# Table of density and volume per atom for crystals of four elements

We calculate the density and volume per atom of 13 crystals of four elements with PBEsol, using VASP 6.6.1, and collect the results in the table below. The formula alone fixes the mean atomic mass, so this column does not come from the calculations.

```json
[
  {"crystal": "Al4GaInP6", "structure": "C222", "density (g/cm³)": 3.1, "mean atomic mass (u)": 39.86, "volume per atom (Å³)": 21.1},
  {"crystal": "CsCdI2Br", "structure": "P4/mmm", "density (g/cm³)": 5.0, "mean atomic mass (u)": 115.80, "volume per atom (Å³)": 38.3},
  {"crystal": "Ba3SrCaO5", "structure": "Cm", "density (g/cm³)": 5.6, "mean atomic mass (u)": 61.97, "volume per atom (Å³)": 18.5},
  {"crystal": "Sr2NiCuSb2", "structure": "P-6m2", "density (g/cm³)": 6.0, "mean atomic mass (u)": 90.17, "volume per atom (Å³)": 25.0},
  {"crystal": "Cd3SnTe2Se2", "structure": "C2/m", "density (g/cm³)": 7.1, "mean atomic mass (u)": 108.64, "volume per atom (Å³)": 25.6},
  {"crystal": "HfTi2TaSi4", "structure": "Pmmm", "density (g/cm³)": 7.8, "mean atomic mass (u)": 70.94, "volume per atom (Å³)": 15.2},
  {"crystal": "SrTiNi2Bi2", "structure": "R3m", "density (g/cm³)": 8.4, "mean atomic mass (u)": 111.81, "volume per atom (Å³)": 22.0},
  {"crystal": "HfTi2Nb2N5", "structure": "R3m", "density (g/cm³)": 8.6, "mean atomic mass (u)": 53.01, "volume per atom (Å³)": 10.2},
  {"crystal": "WMoSi2Ge2", "structure": "Aem2", "density (g/cm³)": 9.4, "mean atomic mass (u)": 80.20, "volume per atom (Å³)": 14.1},
  {"crystal": "HfW2Si3Ge3", "structure": "I4mm", "density (g/cm³)": 10.5, "mean atomic mass (u)": 94.26, "volume per atom (Å³)": 14.9},
  {"crystal": "AlPd2Ir2As", "structure": "P4mm", "density (g/cm³)": 12.6, "mean atomic mass (u)": 116.53, "volume per atom (Å³)": 15.4},
  {"crystal": "CuAg2Au3Sn2", "structure": "Pn-3m", "density (g/cm³)": 12.8, "mean atomic mass (u)": 138.45, "volume per atom (Å³)": 17.9},
  {"crystal": "ZnNiAuPt", "structure": "F-43m", "density (g/cm³)": 15.5, "mean atomic mass (u)": 129.03, "volume per atom (Å³)": 13.8}
]
```

As the volume per atom rises, the density tends to fall. The tendency breaks for CuAg2Au3Sn2 and HfTi2Nb2N5. With 17.9 Å³ against 10.2 Å³, the volume per atom of CuAg2Au3Sn2 is larger, yet its density (12.8 g/cm³) is higher than that of HfTi2Nb2N5 (8.6 g/cm³). CuAg2Au3Sn2 is denser than HfTi2Nb2N5 even though its atoms take up more room. The reason is the mean atomic mass, which is 138.45 u for CuAg2Au3Sn2 and 53.01 u for HfTi2Nb2N5. ZnNiAuPt has the highest density in the table, 15.5 g/cm³, and Al4GaInP6 has the lowest, 3.1 g/cm³.